For 14 crystals of space group P3m1 we calculated the formation energy, density and mean nearest-neighbour distance with PBE in VASP 6.6.1, and the results are gathered in the table below.

```
crystal      formation energy (eV/atom)  density (g/cm³)  mean nearest-neighbour distance (Å)
VAl2SbO8                          -2.25            2.155                                1.737
HfNbN2                            -1.01            8.837                                2.059
NaLiS2                            -0.87            1.966                                2.456
Al3Ga2InN6                        -0.78            4.891                                1.939
TaNbC2                            -0.64           10.993                                2.233
NbAlW3N5                          -0.41           12.009                                2.170
TiW3CN3                           -0.39           13.128                                2.157
TaVMoC3                           -0.33            9.823                                2.158
CoNi2Ir3Si3                       -0.12           10.651                                2.397
SiGe7                              0.02            4.776                                2.460
Co10NiPd                           0.04            9.233                                2.460
Cu7Ag2Sn2Bi                        0.13            9.354                                2.689
Ge2SnPb3                           0.22            6.901                                2.809
GePbAsN                            0.22            7.729                                2.283
```

On the whole, the mean nearest-neighbour distance follows the formation energy: where the formation energy is higher, the mean nearest-neighbour distance tends to be larger too. The tendency does not hold for TaVMoC3 and NaLiS2. Although the formation energy of TaVMoC3 is higher (-0.33 eV/atom against -0.87 eV/atom), its mean nearest-neighbour distance is smaller than that of NaLiS2 (2.158 Å against 2.456 Å). The largest mean nearest-neighbour distance in the table belongs to Ge2SnPb3 (2.809 Å), and the smallest to VAl2SbO8 (1.737 Å).